This table covers 8 point defects in crystals that contain antimony. For each, the change in volume per atom and distance to the site's neighbours were computed with PBE. CP2K 2026.2 was used.

```
crystal      crystal structure                                             defect  change in volume (%)  mean distance to neighbours (Å)
GaAlSb2                    R3m                         Sn-doped, cell of 28 atoms                 2.765                             2.87
Al2GaIn2Sb5                R3m                         Pb-doped, cell of 30 atoms                 2.383                             3.00
Sb                        C2/m  6.25% Sn, −1% biaxial strain in the (10-10) plane                -0.650                             2.98
PbSbS2Br                  C2/m                         As-doped, cell of 30 atoms                 0.389                             2.87
AlInSbAs                  Pmm2                                             25% Cd                 2.294                             2.73
Ga3Sb2As                  P3m1                         Ge-doped, cell of 24 atoms                 1.025                             2.72
Al2Ga3InSb6               P3m1                                           16.7% Hg                 0.565                             2.83
LaPtSb            half-Heusler                         Sn-doped, cell of 24 atoms                 0.439                             2.96
```

The change in volume per atom ranges from -0.650 % for Sb with 6.25% Sn to 2.765 % for Sn-doped GaAlSb2. For these crystals, the change in volume per atom cannot be told from the distance to the site's neighbours. No clear relation is found. Of these crystals, 4 contain aluminium. Their mean change in volume per atom is 2.002 %. For the others, it is 0.301 %.